## Calculated maximum shift of a host atom and defect formation energy for point defects in crystals that contain indium

This table holds the maximum shift of a host atom and defect formation energy of 6 point defects in crystals that contain indium, calculated with r2SCAN in the unnamed code.

```
crystal     crystal structure                                               defect  max. shift of a host atom (Å)  defect formation energy (eV)
AlIn2AsP2                  Cm                     O interstitial, cell of 37 atoms                            0.5                          −2.3
AlGaInSb3                  Cm                  Ga-on-In antisite, cell of 36 atoms                            0.1                           0.1
AlIn6Sb7                   R3    Al-on-In antisite (site 2 of 2), cell of 42 atoms                            0.1                           0.0
GaInSb2                   R3m    In-on-Ga antisite (site 1 of 2), cell of 32 atoms                            0.1                          −0.1
Ga2In2AsN3                R3m  N vacancy (next to 1 Ga and 3 In), cell of 31 atoms                            0.1                           2.1
AlInIr6                P4/mmm                  Ir-on-Al antisite, cell of 32 atoms                            0.0                           0.8
```

On the whole, the maximum shift of a host atom is smaller where the defect formation energy is higher. One pair that does not fit is the N vacancy in Ga2In2AsN3 (defect formation energy 2.1 eV, maximum shift of a host atom 0.1 Å) and the Ir-on-Al antisite in AlInIr6 (defect formation energy 0.8 eV, maximum shift of a host atom 0.0 Å). The defect formation energy of the N vacancy in Ga2In2AsN3 is higher, and still its maximum shift of a host atom is larger. Among the entries, 3 crystals contain gallium. Their mean defect formation energy is 0.7 eV, while the others average −0.5 eV. I treat the defects as neutral and take the energies for exchange of atoms with the pure elements.